This table collects our r2SCAN results for the electron mean free path at 300 K and density of 9 crystals that contain nitrogen. We run all calculations in the unnamed plane-wave code.

```
crystal          electron mean free path at 300 K (nm)  density (g/cm³)
Nb2V2CN3 (P3m1)                                   2.33              7.2
TiTa2N3 (Amm2)                                    3.74             12.0
HfTaVN3 (P-6)                                     4.47             11.4
ZrHf2WN4 (P3m1)                                   5.57             12.6
LaZrN2 (R-3m)                                     6.70              7.3
Hf3N2 (R-3m)                                      7.34             13.5
V3CN2 (Amm2)                                      7.49              5.7
ZrHfCN (P4/mmm)                                   8.90             10.0
Hf2CN (R-3m)                                      9.74             13.2
```

The electron mean free path at 300 K is longest for Hf2CN, at 9.74 nm, and shortest for Nb2V2CN3, at 2.33 nm. We find no clear link between density and electron mean free path at 300 K here. Nb2V2CN3 and LaZrN2 have nearly the same density (7.2 g/cm³ and 7.3 g/cm³), but clearly different values of electron mean free path at 300 K: 2.33 nm and 6.70 nm.